# Density, mean nearest-neighbour distance and shear modulus for a set of crystals of space group Imm2

Calculations with MACE-MPA-0 in MACE give the density, mean nearest-neighbour distance and shear modulus for each of the 20 crystals of space group Imm2 in the table.

<table>
<tr><th>crystal</th><th>density (g/cm³)</th><th>mean nearest-neighbour distance (Å)</th><th>shear modulus (GPa)</th></tr>
<tr><td>KLaSb</td><td>4.7</td><td>3.34</td><td>15.64</td></tr>
<tr><td>GaIn2Tl2Sb5</td><td>6.2</td><td>2.81</td><td>15.79</td></tr>
<tr><td>GaIn4Sb5</td><td>5.4</td><td>2.79</td><td>18.90</td></tr>
<tr><td>Mg2Zn2CdSe5</td><td>4.3</td><td>2.56</td><td>18.99</td></tr>
<tr><td>CaAl2Ga2</td><td>3.8</td><td>2.70</td><td>20.10</td></tr>
<tr><td>Ge5Sn3C2</td><td>5.8</td><td>2.32</td><td>20.74</td></tr>
<tr><td>MnCrTe2</td><td>6.4</td><td>2.83</td><td>22.16</td></tr>
<tr><td>NiIrRuSi6</td><td>6.5</td><td>2.40</td><td>22.88</td></tr>
<tr><td>Zn3TeO2</td><td>6.0</td><td>2.13</td><td>24.30</td></tr>
<tr><td>CoNiOsSi6</td><td>6.3</td><td>2.35</td><td>31.06</td></tr>
<tr><td>Zn3SeO2</td><td>5.6</td><td>2.09</td><td>31.15</td></tr>
<tr><td>Ge2N2O</td><td>4.5</td><td>1.81</td><td>45.85</td></tr>
<tr><td>HfTi2NbO8</td><td>5.8</td><td>1.96</td><td>73.91</td></tr>
<tr><td>Ni3Pd</td><td>9.6</td><td>2.53</td><td>76.72</td></tr>
<tr><td>Co2NiCu2</td><td>8.9</td><td>2.47</td><td>81.59</td></tr>
<tr><td>ZrHfMoN3</td><td>9.4</td><td>2.04</td><td>85.34</td></tr>
<tr><td>HfSiGeSnO8</td><td>6.8</td><td>1.88</td><td>95.42</td></tr>
<tr><td>HfTi3Si8</td><td>5.1</td><td>2.51</td><td>104.00</td></tr>
<tr><td>ZrHfVN3</td><td>9.0</td><td>2.01</td><td>124.12</td></tr>
<tr><td>ZrHf3N4</td><td>12.0</td><td>2.26</td><td>149.77</td></tr>
</table>

The shear modulus ranges from 15.64 GPa for KLaSb to 149.77 GPa for ZrHf3N4. The shear modulus mostly runs against the mean nearest-neighbour distance: crystals with a larger mean nearest-neighbour distance generally show a lower shear modulus.

Compare HfTi3Si8 with Zn3SeO2: the mean nearest-neighbour distance is larger for HfTi3Si8 (2.51 Å) than for Zn3SeO2 (2.09 Å), while the shear modulus of HfTi3Si8 (104.00 GPa) is higher than that of Zn3SeO2 (31.15 GPa). This is an exception to the tendency. If we take only the 3 crystals that contain zirconium, the mean shear modulus is 119.74 GPa. The crystals outside this group give a mean of 42.31 GPa.